Below are the density and Poisson's ratio for 12 crystals of space group Pm-3m. All values were calculated with PBEsol using VASP 6.6.1.

| crystal | density (g/cm³) | Poisson's ratio |
|---|---|---|
| Li4HCl3 | 1.9 | 0.21 |
| Ca3CdF8 | 4.0 | 0.32 |
| Ti4CN3 | 5.4 | 0.20 |
| BaPb3Te4 | 7.4 | 0.28 |
| Hf3VC4 | 11.5 | 0.21 |
| Ni3AgC | 9.1 | 0.36 |
| Li12Bi3Sb | 4.8 | 0.19 |
| Cd3PbSe4 | 7.5 | 0.31 |
| Sb | 7.0 | 0.34 |
| Si | 2.9 | 0.39 |
| Ti3CoSi8 | 3.7 | 0.37 |
| LiAg3Cl4 | 5.0 | 0.41 |

In this table, no clear link between the density and the Poisson's ratio can be seen.